We report the maximum atomic spin moment and volume per atom of 11 crystals that contain cobalt. Every value results from a calculation with revPBE in SIESTA 5.4.2.

| crystal | structure | max. spin moment of an atom (μB) | volume per atom (Å³) |
|---|---|---|---|
| Co9Rh2Ir | P-62m | 1.80 | 12.25 |
| TiAlCoPt | Pmmm | 1.16 | 14.42 |
| HfCo3P2 | P6/mmm | 0.30 | 12.62 |
| TiCo2Mo | Heusler | 1.45 | 13.74 |
| FeCoF4 | Cmmm | 3.78 | 12.69 |
| CoCu2 | P-3m1 | 1.66 | 11.91 |
| Co2Cu | P4/mmm | 1.78 | 14.05 |
| BaCo2SbAsO8 | R3 | 2.59 | 14.78 |
| Co3Rh | P-6m2 | 1.80 | 12.19 |
| Co9RhIr2 | P-62m | 1.78 | 12.31 |
| CoNi3PdPt3 | P-4m2 | 2.04 | 13.59 |

Across the table, the volume per atom gives no clear indication of the maximum atomic spin moment. HfCo3P2 and FeCoF4 have nearly the same volume per atom (12.62 Å³ and 12.69 Å³) but clearly different maximum atomic spin moment (0.30 μB and 3.78 μB).